Crystals of three elements: band gaps

We calculated the band gaps of 10 crystals of three elements. The method was TASK. The calculations ran in VASP 6.6.1. These calculations start from structures relaxed with HSE06. The mean atomic mass was not calculated. It is taken from the formula.

| crystal | structure | band gap (eV) | mean atomic mass (u) |
|---|---|---|---|
| YAsO3 | R3m | 5.91 | 42 |
| Ba2SnO4 | I4/mmm | 4.29 | 65 |
| InAsO3 | R3m | 4.18 | 48 |
| BiVO4 | I4_1/amd | 3.30 | 54 |
| MgZnSe2 | R3m | 3.26 | 62 |
| Na3PSe4 | I-43m | 2.37 | 52 |
| AlCuTe2 | I-42d | 2.36 | 86 |
| Na3SbSe4 | I-43m | 2.00 | 63 |
| CdHgS2 | Pna2_1 | 1.47 | 94 |
| HgPb4Te5 | C2/m | 0.36 | 167 |

As a rule, a higher mean atomic mass goes with a smaller band gap in this table. Compare Ba2SnO4 with Na3PSe4. Ba2SnO4 has a mean atomic mass of 65 u, Na3PSe4 one of 52 u. Still, Ba2SnO4 has a larger band gap, with 4.29 eV against 2.37 eV. YAsO3 has the largest band gap, with 5.91 eV. HgPb4Te5 has the smallest, with 0.36 eV. Take the 4 crystals that contain oxygen. Their band gaps average 4.42 eV. The remaining crystals average 1.97 eV.